# Crystals that contain zirconium, calculated mean nearest-neighbour distance, formation energy and density

For 18 crystals that contain zirconium, the mean nearest-neighbour distance, formation energy and density were calculated with SevenNet-0 in SevenNet and are given in the table. Unlike the other columns, the mean atomic mass needs no calculation beyond the formula.

| crystal | structure | mean nearest-neighbour distance (Å) | formation energy (eV/atom) | density (g/cm³) | mean atomic mass (u) |
|---|---|---|---|---|---|
| Zr2TiGeO8 | I-4 | 1.8849 | -2.882 | 5.44 | 35.91 |
| ZrTiO4 | P2_1/c | 1.9892 | -3.178 | 4.69 | 33.85 |
| Ca2ZrTiO6 | R3m | 2.0517 | -3.124 | 3.94 | 31.52 |
| ZrHf2NbO8 | Pmm2 | 2.0646 | -3.169 | 8.18 | 55.76 |
| Zr3SnO8 | I-42m | 2.0654 | -2.897 | 6.07 | 43.36 |
| Ca2ZrSnO6 | I4/m | 2.1538 | -2.735 | 4.82 | 38.61 |
| Ba4ZrHfTi2O12 | Amm2 | 2.1574 | -3.235 | 6.40 | 55.34 |
| ZrTi3N4 | P-6m2 | 2.1641 | -1.663 | 5.86 | 36.36 |
| Zr2HfSnPb4O12 | I4mm | 2.1651 | -2.240 | 8.44 | 75.02 |
| K2La2Zr3SnO12 | I4mm | 2.2324 | -2.925 | 5.42 | 47.02 |
| ZrTaN2 | P4/mmm | 2.2583 | -1.316 | 10.78 | 75.05 |
| BaCaZr2O6 | P4/mmm | 2.2640 | -3.179 | 5.08 | 45.59 |
| Zr4HfC2N3 | R-3m | 2.3031 | -1.444 | 8.07 | 60.94 |
| ZrHf6C7 | R-3m | 2.3276 | -0.982 | 11.68 | 89.02 |
| ZrHfTiNbSi4 | Pm | 2.5480 | -0.809 | 6.62 | 65.35 |
| Sr5Zr3Si8 | C2 | 2.7003 | -0.456 | 4.07 | 58.53 |
| ZrV3 | Fm-3m | 2.7364 | 0.254 | 6.42 | 61.01 |
| Zr6ZnPt | Pm-3 | 2.8103 | -0.282 | 8.17 | 100.98 |

Of all entries, Zr6ZnPt has the largest mean nearest-neighbour distance, at 2.8103 Å, and Zr2TiGeO8 the smallest, at 1.8849 Å. Mean atomic mass and mean nearest-neighbour distance tend to rise together in this table. ZrTaN2 goes against this: its mean atomic mass is higher than that of Sr5Zr3Si8 (75.05 u against 58.53 u), yet its mean nearest-neighbour distance is smaller (2.2583 Å against 2.7003 Å). ZrHf2NbO8 has a higher mean atomic mass than ZrTi3N4 (55.76 u against 36.36 u), yet a smaller mean nearest-neighbour distance (2.0646 Å against 2.1641 Å). This pair is a further exception.

Calculations of this kind do not show whether all of these crystals can be made. Some exist only on paper.